Table of change in volume per atom, distance to the site's neighbours and gap between filled and empty levels for tungsten-doped crystals

The table lists change in volume per atom, distance to the site's neighbours and gap between filled and empty levels for 6 tungsten-doped crystals, all calculated with r2SCAN+D3(BJ) in the unnamed code.

| crystal | crystal structure | defect | change in volume (%) | mean distance to neighbours (Å) | gap between filled and empty levels (eV) |
|---|---|---|---|---|---|
| Sr2TiO4 | I4/mmm | W-doped, cell of 63 atoms | 0.7 | 1.940 | 0.119 |
| TaTe4 | P4/mcc | W-doped, cell of 40 atoms | -0.2 | 2.843 | 0.000 |
| InAs | zinc blende | W-doped, cell of 32 atoms | -0.8 | 2.445 | 0.000 |
| ZnS | P6_3mc | W-doped, cell of 48 atoms | 0.3 | 2.329 | 0.387 |
| Cu2ZnSnS4 | I-42m | W-doped, cell of 32 atoms | 2.7 | 2.284 | 0.000 |
| Mo4Se5S3 | Cm | W-doped, cell of 24 atoms | 0.1 | 2.497 | 0.982 |

The 3 crystals that contain sulfur had a mean gap between filled and empty levels of 0.456 eV, the others one of 0.040 eV. In this set, change in volume per atom and gap between filled and empty levels appeared unrelated.